The following table contains calculated values: the Fermi velocity, bulk modulus, volume per atom and density of states near the Fermi level of 13 crystals of two elements, obtained with LDA in VASP 6.6.1. Volumes calculated with LDA are usually slightly smaller than measured ones, so the densities come out slightly too high.

```
crystal               mean Fermi velocity (×10⁵ m/s)  bulk modulus (GPa)  volume per atom (Å³)  DOS within 0.2 eV of the Fermi level (states/eV per atom)
In2Cd (antifluorite)                            13.4                49.4                 25.36                                                       0.37
Ga2Au (antifluorite)                            11.2                96.5                 18.25                                                       0.30
LiZn (Fd-3m)                                    10.3                55.8                 13.16                                                       0.29
Li3Ag (Fm-3m)                                    7.2                32.6                 15.14                                                       0.38
ScSe (rock salt)                                 6.8                99.0                 19.14                                                       0.57
WSe3 (ReO3 type)                                 6.2                87.5                 28.79                                                       0.69
VZn3 (Cu3Au type)                                3.8               149.8                 12.89                                                       0.46
TiGe (rock salt)                                 3.6               128.5                 16.36                                                       0.31
VRu (CsCl type)                                  3.2               292.6                 12.85                                                       1.50
Pt3Pb (Cu3Au type)                               3.0               222.1                 16.58                                                       0.29
VFe (CsCl type)                                  2.6               268.1                 11.08                                                       1.52
TiH2 (I4/mmm)                                    2.5               158.7                  6.81                                                       0.36
Ti3Al (Fm-3m)                                    1.9               124.0                 15.65                                                       1.63
```

The bulk modulus ranges from 32.6 GPa for Li3Ag to 292.6 GPa for VRu. The bulk modulus and the Fermi velocity tend to move in opposite directions: where the bulk modulus is higher, the Fermi velocity is usually lower. Compare VRu with Ti3Al. The bulk modulus is higher for VRu (292.6 GPa, against 124.0 GPa), while the Fermi velocity of VRu is higher (3.2 ×10⁵ m/s, against 1.9 ×10⁵ m/s).